Calculated band gaps of crystals of two elements

We calculated the band gaps of 7 crystals of two elements using optB88-vdW as implemented in SIESTA 5.4.2. The table below collects the values. The atomic positions and cells came from an earlier relaxation with PBE+D3(BJ). The mean atomic mass in the table was not a result of the calculations. It followed directly from the chemical formula.

```
crystal  structure  mean atomic mass (u)  band gap (eV)
FeTe        P4/nmm                 91.72            0.0
TaS2           R3m                 81.69            0.0
HfS3        P2_1/m                 68.67            1.0
SnO         Cmc2_1                 67.35            1.2
MoN        WC type                 54.98            0.0
V2O5        P2_1/m                 25.98            1.5
V2O5          Pmmn                 25.98            1.7
```

- Broadly, the crystals with the larger band gaps were those with the lower mean atomic masses.
- The tendency did not hold for HfS3 and MoN. Although HfS3 had the larger band gap, 1.0 eV against 0.0 eV, its mean atomic mass was higher (68.67 u against 54.98 u).
- Among the 3 crystals that contain oxygen, the band gap averaged 1.5 eV, against 0.2 eV among the rest.